For each of 12 crystals that contain scandium, the table shows the volume per atom and band gap. These figures were computed with LDA, using ABINIT.

```
crystal	volume per atom (Å³)	band gap (eV)
LiSc3Pd4 (Im-3m)	15.88	0.000
ScPd (CsCl type)	16.81	0.000
ScSb (rock salt)	23.67	0.000
Sc2BiSb (P4/mmm)	24.50	0.000
Li3ScPd4 (Im-3m)	13.42	0.000
YScNi2Bi2 (P-4m2)	20.07	0.188
YScInN3 (P3m1)	12.33	1.083
ScAlGaN3 (P3m1)	9.36	1.255
Sc2InN3 (P3m1)	14.19	1.848
YScIn2N4 (R-3m)	12.28	1.901
Ba2ScNbO6 (Fm-3m)	13.39	2.749
ScAl2Ga3N6 (P31m)	11.14	3.005
```

Where the band gap is larger, the volume per atom is mostly smaller. Not every crystal fits. YScNi2Bi2 has the larger band gap (0.188 eV, against 0.000 eV for Li3ScPd4) but the larger volume per atom (20.07 Å³, against 13.42 Å³). Crystals that contain nitrogen, 5 in all, average 11.86 Å³ in volume per atom, against 18.25 Å³ for the rest.

As a rule, LDA gives slightly too small volumes and hence slightly too high densities. These are calculated crystals, and the calculations do not show that all of them can be made. Some have never existed outside of paper.